**Minimum optical phonon frequency, Young's modulus and bulk modulus for a set of crystals that contain chlorine**

For 7 crystals that contain chlorine, the minimum optical phonon frequency, Young's modulus and bulk modulus were calculated with MACE-MPA-0+D3(BJ), using MACE, and the results are collected in the following table.

| crystal | structure | min. optical phonon at Γ (cm⁻¹) | Young's modulus (GPa) | bulk modulus (GPa) |
|---|---|---|---|---|
| Li2AgCl3 | Immm | 31.7 | 46 | 41.8 |
| LiCl | wurtzite | 63.8 | 20 | 25.7 |
| Li4I3Cl | P3m1 | 22.0 | 16 | 15.5 |
| CsZnCl3 | cubic perovskite | 38.4 | 52 | 40.8 |
| Mg2ZnCl6 | C2/m | 82.6 | 44 | 30.7 |
| TiNiCl6 | R3 | 95.2 | 23 | 16.6 |
| BaBrClO6 | Cc | 55.9 | 30 | 17.6 |

Of the crystals listed, CsZnCl3 has the highest Young's modulus (52 GPa), while Li4I3Cl has the lowest Young's modulus (16 GPa). Crystals with a higher Young's modulus are generally found to have a higher bulk modulus as well, although the trend is not followed in every case. If CsZnCl3 is compared with Li2AgCl3, the tendency is seen to be reversed. The Young's modulus of CsZnCl3 (52 GPa) is higher than that of Li2AgCl3 (46 GPa), whereas its bulk modulus (40.8 GPa) is lower than that of Li2AgCl3 (41.8 GPa).